This brief covers 16 elemental crystals. Their longitudinal speed of sound, density, Debye temperature and mean nearest-neighbour distance, as listed in the table, were calculated with PBE in SIESTA 5.4.2.

<table>
<tr><th>crystal</th><th>structure</th><th>longitudinal speed of sound (km/s)</th><th>density (g/cm³)</th><th>elastic Debye temperature (K)</th><th>mean nearest-neighbour distance (Å)</th></tr>
<tr><td>Mg</td><td>C2/m</td><td>6.07</td><td>1.768</td><td>400.93</td><td>3.165</td></tr>
<tr><td>W</td><td>bcc</td><td>5.22</td><td>18.792</td><td>370.51</td><td>2.763</td></tr>
<tr><td>C</td><td>diamond</td><td>17.87</td><td>3.445</td><td>2193.40</td><td>1.555</td></tr>
<tr><td>Na</td><td>hcp</td><td>3.67</td><td>1.037</td><td>197.09</td><td>3.715</td></tr>
<tr><td>Cd</td><td>hcp</td><td>2.66</td><td>8.506</td><td>104.75</td><td>3.036</td></tr>
<tr><td>Ba</td><td>bcc</td><td>3.12</td><td>4.024</td><td>165.69</td><td>4.191</td></tr>
<tr><td>Au</td><td>Cmcm</td><td>3.18</td><td>17.887</td><td>163.65</td><td>2.911</td></tr>
<tr><td>Cd</td><td>fcc</td><td>2.61</td><td>8.279</td><td>102.09</td><td>3.171</td></tr>
<tr><td>Ir</td><td>hcp</td><td>4.91</td><td>21.855</td><td>342.34</td><td>2.738</td></tr>
<tr><td>Ti</td><td>P6/mmm</td><td>6.64</td><td>4.620</td><td>477.92</td><td>2.710</td></tr>
<tr><td>Zr</td><td>fcc</td><td>4.53</td><td>6.488</td><td>254.17</td><td>3.208</td></tr>
<tr><td>Be</td><td>fcc</td><td>12.50</td><td>1.921</td><td>1326.83</td><td>2.225</td></tr>
<tr><td>Si</td><td>diamond</td><td>8.72</td><td>2.252</td><td>628.83</td><td>2.378</td></tr>
<tr><td>Ru</td><td>hcp</td><td>6.88</td><td>12.147</td><td>550.84</td><td>2.664</td></tr>
<tr><td>Tl</td><td>bcc</td><td>1.76</td><td>10.568</td><td>77.69</td><td>3.468</td></tr>
<tr><td>Au</td><td>hcp</td><td>3.19</td><td>17.881</td><td>165.04</td><td>2.951</td></tr>
</table>

Of all entries, the longitudinal speed of sound is highest for C, at 17.87 km/s, and lowest for Tl, at 1.76 km/s. Debye temperature and longitudinal speed of sound broadly go together in this set, with a higher Debye temperature usually matched by a higher longitudinal speed of sound. The tendency does not hold for Ba compared with Au (Cmcm). Although the Debye temperature of Ba is higher, 165.69 K as opposed to 163.65 K, its longitudinal speed of sound of 3.12 km/s is lower than the 3.18 km/s of Au (Cmcm).